Below are elastic constant C13, density and Young's modulus for 11 crystals of space group P-3m1. These are calculated values, obtained with SevenNet-l3i5 in SevenNet. The mean atomic mass is not a calculated result. It follows from the formula.

```
crystal    C13 (GPa)  density (g/cm³)  Young's modulus (GPa)  mean atomic mass (u)
MnCo9Pt2       81.29           11.604                    236                    81
In3CuAu2       56.47           10.079                     33                   134
Zr2TaC2N      173.19            9.117                    337                    67
SrHfI2         27.86            7.306                     64                   130
K3Ta2NbO9     125.18            6.014                    274                    48
SrZrI2         27.40            5.990                     59                   108
Ti3Ni2         80.87            5.552                     67                    52
Ba2SrO3        46.98            5.527                    100                    68
MgCu2SiO4     122.54            4.648                    111                    30
NaLiTi4O6     104.68            4.429                    113                    26
Mg3SO2         61.28            3.042                    145                    23
```

The highest elastic constant C13 is found for Zr2TaC2N, with 173.19 GPa. The lowest is found for SrZrI2, with 27.40 GPa. Crystals with a higher elastic constant C13 mostly have a higher Young's modulus as well.

The tendency does not hold for In3CuAu2 and SrHfI2. Here In3CuAu2 has the higher elastic constant C13, 56.47 GPa against 27.86 GPa, but a lower Young's modulus, 33 GPa against 64 GPa. The elastic constant C13 is 81.29 GPa for MnCo9Pt2 and 80.87 GPa for Ti3Ni2, almost equal. The Young's modulus, however, is 236 GPa and 67 GPa. The 3 crystals that contain strontium have a mean elastic constant C13 of 34.08 GPa. The others have a mean of 100.69 GPa.